# Computed electron affinity and ionisation energy for sheets that contain antimony

The electron affinity and ionisation energy of 13 sheets that contain antimony fill the table below. None of these numbers is measured. GPAW 26.7.0 computes them all with HSE06@PBE. We take the structures as relaxed with PBEsol and do not relax them again.

```
crystal	electron affinity (eV)	ionisation energy (eV)
Sb2BrClO2	4.460	7.23
HgSbS3	4.625	6.80
InSbS3	4.329	6.42
BiSbTeS2	4.569	6.30
BiSbTeSeS	4.487	6.02
InSbTeSe2	4.939	5.69
BiSb3TeSe5	4.621	5.64
Sb4Se5S	4.589	5.52
Bi4Sb2Te7S2	4.314	5.41
Bi4Sb2Te9	4.112	5.32
BiSb3Te4Se2	4.134	5.15
BiSb3Te4SeS	4.062	5.14
GeSb2Te4	3.864	4.85
```

The highest ionisation energy belongs to Sb2BrClO2 (7.23 eV) and the lowest to GeSb2Te4 (4.85 eV). Crystals with a higher ionisation energy mostly have a larger electron affinity as well. Compare Sb2BrClO2 with InSbTeSe2. The ionisation energy is higher for Sb2BrClO2, 7.23 eV against 5.69 eV, and still the electron affinity of Sb2BrClO2 is smaller: 4.460 eV against 4.939 eV. Split the table in two: 9 crystals contain tellurium and average an ionisation energy of 5.50 eV, and the remaining ones average 6.49 eV.